Each row of the table is one of 10 crystals that contain phosphorus. The columns give the effective hole mass and formation energy from PBE calculations. CP2K 2026.2 was used for all of them.

```
crystal    structure  hole mass (mₑ)  formation energy (eV/atom)
AlBP2           P3m1            0.41                       -0.24
Al2InSbP2      I-4m2            0.19                       -0.32
Ga4InP5         Imm2            0.19                       -0.40
Ga5AsP4          R3m            0.18                       -0.44
Al4SbAsP2        R3m            0.27                       -0.45
Li3PTe4        I-42m            0.68                       -0.50
Al4As3P          R3m            0.26                       -0.54
K3PSe2S2        Fmm2            1.28                       -0.94
KBa4P3O       I4/mcm            0.81                       -1.30
TaAl2PO8          P2            1.74                       -2.54
```

A larger effective hole mass usually means a lower formation energy in this table. The link is a tendency, not an exact one. AlBP2 and Ga5AsP4 do not fit the tendency. AlBP2 has a larger effective hole mass (0.41 mₑ, against 0.18 mₑ for Ga5AsP4). Its formation energy is higher all the same (-0.24 eV/atom, against -0.44 eV/atom). Of all crystals in the table, TaAl2PO8 has the largest effective hole mass, at 1.74 mₑ. The smallest effective hole mass belongs to Ga5AsP4, at 0.18 mₑ.